### Results for the lattice parameter c, formation energy, maximum atomic spin moment and volume per atom of crystals of space group P4_2nm that contain fluorine

For 9 crystals of space group P4_2nm that contain fluorine, the lattice parameter c, formation energy, maximum atomic spin moment and volume per atom were computed at the PBE+U level with VASP 6.6.1. The values are given in the table.

<table>
<tr><th>crystal</th><th>c (Å)</th><th>formation energy (eV/atom)</th><th>max. spin moment of an atom (μB)</th><th>volume per atom (Å³)</th></tr>
<tr><td>LiVZnF6</td><td>9.37</td><td>-3.034</td><td>1.9</td><td>11.70</td></tr>
<tr><td>NaFeCoF6</td><td>9.61</td><td>-2.662</td><td>4.4</td><td>12.73</td></tr>
<tr><td>NaMnCuF6</td><td>9.33</td><td>-2.520</td><td>3.9</td><td>13.16</td></tr>
<tr><td>NaCrPdF6</td><td>9.88</td><td>-2.509</td><td>2.9</td><td>13.55</td></tr>
<tr><td>NaFePdF6</td><td>9.88</td><td>-2.346</td><td>4.4</td><td>13.67</td></tr>
<tr><td>NaNi2F6</td><td>9.41</td><td>-2.312</td><td>2.3</td><td>12.06</td></tr>
<tr><td>MnCuF6</td><td>8.76</td><td>-2.232</td><td>3.2</td><td>12.43</td></tr>
<tr><td>MnAgRhF6</td><td>10.08</td><td>-2.087</td><td>4.7</td><td>14.49</td></tr>
<tr><td>NiAgRhF6</td><td>9.81</td><td>-1.833</td><td>1.9</td><td>13.63</td></tr>
</table>

A larger volume per atom was, as a rule, accompanied by a larger lattice parameter c. Against this tendency, the volume per atom of NaMnCuF6 (13.16 Å³) exceeded that of NaNi2F6 (12.06 Å³), while the lattice parameter c of NaMnCuF6, at 9.33 Å, was smaller than that of NaNi2F6, at 9.41 Å. MnCuF6 and LiVZnF6 also departed from the trend. Although the volume per atom of MnCuF6 (12.43 Å³) was larger than that of LiVZnF6 (11.70 Å³), the lattice parameter c of MnCuF6 was smaller, at 8.76 Å compared with 9.37 Å. Of the crystals listed, MnAgRhF6 had the largest lattice parameter c (10.08 Å) and MnCuF6 the smallest (8.76 Å).